**Volume per atom, density and minimum direct gap computed for a set of crystals that contain phosphorus**

Calculations with PBEsol in VASP gave the volume per atom, density and minimum direct gap of the 16 crystals that contain phosphorus listed here. Mean atomic masses were taken from the formulas and did not come from the calculations.

| crystal | structure | volume per atom (Å³) | density (g/cm³) | mean atomic mass (u) | minimum direct gap (eV) |
|---|---|---|---|---|---|
| In2BP3 | I-4m2 | 20.055 | 4.600 | 55.6 | 0.27 |
| Ga3InB2P6 | P-4m2 | 17.695 | 4.156 | 44.3 | 0.34 |
| Ga3In2As3P2 | Cm | 23.640 | 5.096 | 72.6 | 0.39 |
| KP2HO6 | R32 | 8.008 | 4.107 | 19.8 | 0.42 |
| Ga5In2P7 | R3m | 21.552 | 4.376 | 56.8 | 0.94 |
| NaSnP | P6_3mc | 25.092 | 3.809 | 57.6 | 1.21 |
| Al4Ga3As2P5 | R3m | 21.017 | 3.509 | 44.4 | 1.26 |
| Ga6AsP5 | P3m1 | 20.508 | 4.373 | 54.0 | 1.26 |
| Al3B2P5 | R3m | 16.802 | 2.544 | 25.7 | 1.29 |
| Al2In2AsP3 | P3m1 | 23.472 | 3.992 | 56.4 | 1.31 |
| Ga3InP4 | I-42m | 21.299 | 4.365 | 56.0 | 1.33 |
| Al3GaP4 | Amm2 | 20.388 | 2.795 | 34.3 | 1.46 |
| BaMg2AsP | P3m1 | 25.439 | 3.810 | 58.4 | 1.68 |
| Cs3P2Cl9 | P-3m1 | 28.709 | 3.221 | 55.7 | 2.01 |
| LiZnPO4 | Pnma | 10.080 | 3.937 | 23.9 | 4.14 |
| Mg2P2O7 | C2/m | 10.675 | 3.147 | 20.2 | 5.59 |

Of all entries, the volume per atom of Cs3P2Cl9 was largest (28.709 Å³), and that of KP2HO6 was smallest (8.008 Å³). A larger volume per atom generally went together with a higher mean atomic mass. Cs3P2Cl9 was an exception when compared with Ga3In2As3P2. Its volume per atom was larger, 28.709 Å³ against 23.640 Å³, and yet its mean atomic mass was lower, 55.7 u against 72.6 u. The comparison of Al4Ga3As2P5 with In2BP3 gave another exception. Al4Ga3As2P5 had the larger volume per atom, at 21.017 Å³ against 20.055 Å³, and yet its mean atomic mass was lower, at 44.4 u against 55.6 u.